Data on crystals that contain potassium: band gap and volume per atom

Calculated with r2SCAN+D4 in the unnamed code, the band gap and volume per atom of 14 crystals that contain potassium are set out below.

| crystal | band gap (eV) | volume per atom (Å³) |
|---|---|---|
| KAuS (Cmcm) | 2.43 | 26.825 |
| K2BaSi4 (Ima2) | 1.39 | 30.228 |
| KN3 (I4/mcm) | 0.00 | 27.669 |
| KMg2InS4 (I-42m) | 2.97 | 24.657 |
| KCl (rock salt) | 5.87 | 30.796 |
| KNa2AgO2 (I4mm) | 2.22 | 17.996 |
| K3SI (R3) | 2.24 | 42.586 |
| KClO3 (P2_1/m) | 5.92 | 16.635 |
| KBeN (Cmce) | 2.00 | 13.382 |
| KP3 (I4/mcm) | 0.00 | 46.299 |
| RbK5S6 (Amm2) | 1.81 | 30.793 |
| KClO3 (R3m) | 5.48 | 15.766 |
| KAg2AsO4 (I-42m) | 0.63 | 15.061 |
| KBiO2 (P4mm) | 1.32 | 17.420 |

Within this set of crystals, the band gap cannot be read off from the volume per atom.